For 14 point defects in crystals that contain oxygen we calculated the gap between filled and empty levels and maximum atomic spin moment with r2SCAN, using VASP, and the results are collected in the following table.

| crystal | crystal structure | defect | gap between filled and empty levels (eV) | max. spin moment of an atom (μB) |
|---|---|---|---|---|
| TiSi3O8 | P2/m | 6.25% N | 1.45 | 0.60 |
| BPO4 | I-4 | B vacancy, cell of 29 atoms | 1.03 | 0.53 |
| SiO2 | Fddd | Si vacancy, cell of 35 atoms | 0.71 | 0.86 |
| Mn3O4 | I4_1/amd | 8.33% Zn | 0.55 | 4.43 |
| Mg2ZnO3 | P-3m1 | 4.17% N | 0.54 | 0.46 |
| BaCaW2O8 | I-4 | In-doped, cell of 48 atoms | 0.44 | 0.47 |
| Zr2HfTiO8 | I-4 | Sb-doped, cell of 48 atoms | 0.39 | 0.25 |
| BaO2 | Pnma | F-doped, cell of 24 atoms | 0.16 | 0.36 |
| HfO2 | P2_1/c | 12.5% Cd | 0.02 | 0.42 |
| MgZnO2 | C2/m | Zn vacancy (site 1 of 2), cell of 23 atoms | 0.00 | 0.22 |
| Li2O | antifluorite | H-doped, cell of 48 atoms | 0.00 | 0.01 |
| Ba2H3NO6 | P-62m | La-doped, cell of 24 atoms | 0.00 | 0.26 |
| ScAl3O6 | R3 | Ca-doped, cell of 40 atoms | 0.00 | 0.13 |
| Mg2ZnCdO4 | Cm | Zn vacancy (site 1 of 2), cell of 31 atoms | 0.00 | 0.31 |

Crystals with a larger gap between filled and empty levels mostly have a larger maximum atomic spin moment as well. Not every pair fits. TiSi3O8 with 6.25% N has a gap between filled and empty levels of 1.45 eV and Mn3O4 with 8.33% Zn one of 0.55 eV, so the gap between filled and empty levels of TiSi3O8 with 6.25% N is larger, but the maximum atomic spin moment of TiSi3O8 with 6.25% N is smaller: 0.60 μB, compared with 4.43 μB for Mn3O4 with 8.33% Zn. Mn3O4 with 8.33% Zn (0.55 eV) and Mg2ZnO3 with 4.17% N (0.54 eV) match closely in gap between filled and empty levels. In maximum atomic spin moment they are clearly apart, with 4.43 μB and 0.46 μB.